Each of the 19 films with (110) faces that contain tantalum in the table has been treated with PBEsol in GPAW 26.7.0, and the mean nearest-neighbour distance and density of states near the Fermi level given there are the results of these calculations.

```json
[
  {"crystal": "TaNb(110)", "crystal structure": "CsCl type", "film": "11.6 Å", "mean nearest-neighbour distance (Å)": 2.776, "DOS within 0.2 eV of the Fermi level (states/eV per atom)": 1.35},
  {"crystal": "Ta5Nb9W6(110)", "crystal structure": "–", "film": "12 Å, W at the surface", "mean nearest-neighbour distance (Å)": 2.709, "DOS within 0.2 eV of the Fermi level (states/eV per atom)": 1.18},
  {"crystal": "Ta2VC3(110)", "crystal structure": "–", "film": "9 Å, V at the surface", "mean nearest-neighbour distance (Å)": 2.106, "DOS within 0.2 eV of the Fermi level (states/eV per atom)": 0.44},
  {"crystal": "TaNb3(110)", "crystal structure": "–", "film": "12 Å, Nb at the surface", "mean nearest-neighbour distance (Å)": 2.768, "DOS within 0.2 eV of the Fermi level (states/eV per atom)": 1.33},
  {"crystal": "TaAl(110)", "crystal structure": "P4/mmm", "film": "6.0 Å", "mean nearest-neighbour distance (Å)": 2.787, "DOS within 0.2 eV of the Fermi level (states/eV per atom)": 0.70},
  {"crystal": "TaWSi4(110)", "crystal structure": "–", "film": "9 Å, Ta at the surface", "mean nearest-neighbour distance (Å)": 2.580, "DOS within 0.2 eV of the Fermi level (states/eV per atom)": 0.66},
  {"crystal": "HfTaC2(110)", "crystal structure": "P4/mmm", "film": "6.8 Å", "mean nearest-neighbour distance (Å)": 2.207, "DOS within 0.2 eV of the Fermi level (states/eV per atom)": 0.27},
  {"crystal": "ZrTa2C3(110)", "crystal structure": "–", "film": "9 Å, Zr at the surface", "mean nearest-neighbour distance (Å)": 2.184, "DOS within 0.2 eV of the Fermi level (states/eV per atom)": 0.35},
  {"crystal": "TiTa2C3(110)", "crystal structure": "I4/mmm", "film": "8.8 Å", "mean nearest-neighbour distance (Å)": 2.108, "DOS within 0.2 eV of the Fermi level (states/eV per atom)": 0.24},
  {"crystal": "TiTaC2(110)", "crystal structure": "P4/mmm", "film": "4.4 Å", "mean nearest-neighbour distance (Å)": 2.132, "DOS within 0.2 eV of the Fermi level (states/eV per atom)": 0.36},
  {"crystal": "TaAlOs2(110)", "crystal structure": "Heusler", "film": "8.7 Å", "mean nearest-neighbour distance (Å)": 2.603, "DOS within 0.2 eV of the Fermi level (states/eV per atom)": 0.60},
  {"crystal": "Ta2W3Si10(110)", "crystal structure": "–", "film": "11 Å, Ta at the surface", "mean nearest-neighbour distance (Å)": 2.580, "DOS within 0.2 eV of the Fermi level (states/eV per atom)": 0.53},
  {"crystal": "TaW3(110)", "crystal structure": "Fm-3m", "film": "9.0 Å", "mean nearest-neighbour distance (Å)": 2.684, "DOS within 0.2 eV of the Fermi level (states/eV per atom)": 0.73},
  {"crystal": "Ta2AlGa(110)", "crystal structure": "Pmmm", "film": "11.6 Å", "mean nearest-neighbour distance (Å)": 2.762, "DOS within 0.2 eV of the Fermi level (states/eV per atom)": 0.53},
  {"crystal": "TaMn2Al(110)", "crystal structure": "Heusler", "film": "4.2 Å", "mean nearest-neighbour distance (Å)": 2.443, "DOS within 0.2 eV of the Fermi level (states/eV per atom)": 0.83},
  {"crystal": "Ta(110)", "crystal structure": "bcc", "film": "9.3 Å", "mean nearest-neighbour distance (Å)": 2.765, "DOS within 0.2 eV of the Fermi level (states/eV per atom)": 1.28},
  {"crystal": "ZrTaSi4(110)", "crystal structure": "F222", "film": "4.3 Å", "mean nearest-neighbour distance (Å)": 2.531, "DOS within 0.2 eV of the Fermi level (states/eV per atom)": 0.64},
  {"crystal": "Ta5Nb9Au6(110)", "crystal structure": "–", "film": "12 Å, Au at the surface", "mean nearest-neighbour distance (Å)": 2.762, "DOS within 0.2 eV of the Fermi level (states/eV per atom)": 1.03},
  {"crystal": "Ta3Nb2C5(110)", "crystal structure": "–", "film": "8 Å, Nb at the surface", "mean nearest-neighbour distance (Å)": 2.031, "DOS within 0.2 eV of the Fermi level (states/eV per atom)": 0.38}
]
```

Within this set, TaAl(110) shows the largest mean nearest-neighbour distance and Ta3Nb2C5(110) the smallest. A higher density of states near the Fermi level generally goes along with a larger mean nearest-neighbour distance in this table. A comparison of TaMn2Al(110) with Ta2AlGa(110) runs the other way. With 0.83 states/eV per atom against 0.53 states/eV per atom, the density of states near the Fermi level of TaMn2Al(110) is higher, while its mean nearest-neighbour distance, 2.443 Å against 2.762 Å, is smaller.